The volume per atom, shear modulus, elastic constant C11 and elastic constant C44 of crystals of two elements from calculations

The table lists the volume per atom, shear modulus, elastic constant C11 and elastic constant C44 of 11 crystals of two elements. We calculate all values with PET-MAD-S 1.6 in UPET.

```json
[
  {"crystal": "Ta8C5", "structure": "R-3m", "volume per atom (Å³)": 13.099, "shear modulus (GPa)": 127.9, "C11 (GPa)": 418.4, "C44 (GPa)": 118.2},
  {"crystal": "SnC", "structure": "rock salt", "volume per atom (Å³)": 13.354, "shear modulus (GPa)": 111.5, "C11 (GPa)": 265.0, "C44 (GPa)": 136.7},
  {"crystal": "TaV2", "structure": "cubic Laves", "volume per atom (Å³)": 14.913, "shear modulus (GPa)": 78.6, "C11 (GPa)": 293.1, "C44 (GPa)": 71.0},
  {"crystal": "VAl5", "structure": "R-3c", "volume per atom (Å³)": 14.947, "shear modulus (GPa)": 70.8, "C11 (GPa)": 173.1, "C44 (GPa)": 85.2},
  {"crystal": "Al2Cu", "structure": "antifluorite", "volume per atom (Å³)": 15.940, "shear modulus (GPa)": 64.4, "C11 (GPa)": 168.9, "C44 (GPa)": 75.6},
  {"crystal": "Zn3O4", "structure": "Fd-3m", "volume per atom (Å³)": 10.544, "shear modulus (GPa)": 27.0, "C11 (GPa)": 157.9, "C44 (GPa)": 73.6},
  {"crystal": "Zn2Ag3", "structure": "R-3m", "volume per atom (Å³)": 16.232, "shear modulus (GPa)": 24.6, "C11 (GPa)": 123.2, "C44 (GPa)": 20.5},
  {"crystal": "SnSe2", "structure": "Fd-3m", "volume per atom (Å³)": 27.026, "shear modulus (GPa)": 22.4, "C11 (GPa)": 58.9, "C44 (GPa)": 29.7},
  {"crystal": "Li2Ag", "structure": "P6/mmm", "volume per atom (Å³)": 15.919, "shear modulus (GPa)": 14.8, "C11 (GPa)": 46.0, "C44 (GPa)": 9.9},
  {"crystal": "Cs2Se", "structure": "P6_3/mmc", "volume per atom (Å³)": 40.954, "shear modulus (GPa)": 7.5, "C11 (GPa)": 33.0, "C44 (GPa)": 9.7},
  {"crystal": "CaBi3", "structure": "Cu3Au type", "volume per atom (Å³)": 30.632, "shear modulus (GPa)": 5.7, "C11 (GPa)": 50.2, "C44 (GPa)": 13.8}
]
```

Cs2Se has the largest volume per atom in the table (40.954 Å³), and Zn3O4 has the smallest volume per atom (10.544 Å³). The shear modulus and the volume per atom mostly move in opposite directions: a higher shear modulus usually comes with a smaller volume per atom. The trend breaks for TaV2 and Zn3O4. Although the shear modulus of TaV2 is higher (78.6 GPa, compared with 27.0 GPa for Zn3O4), the volume per atom of TaV2 is larger (14.913 Å³, compared with 10.544 Å³).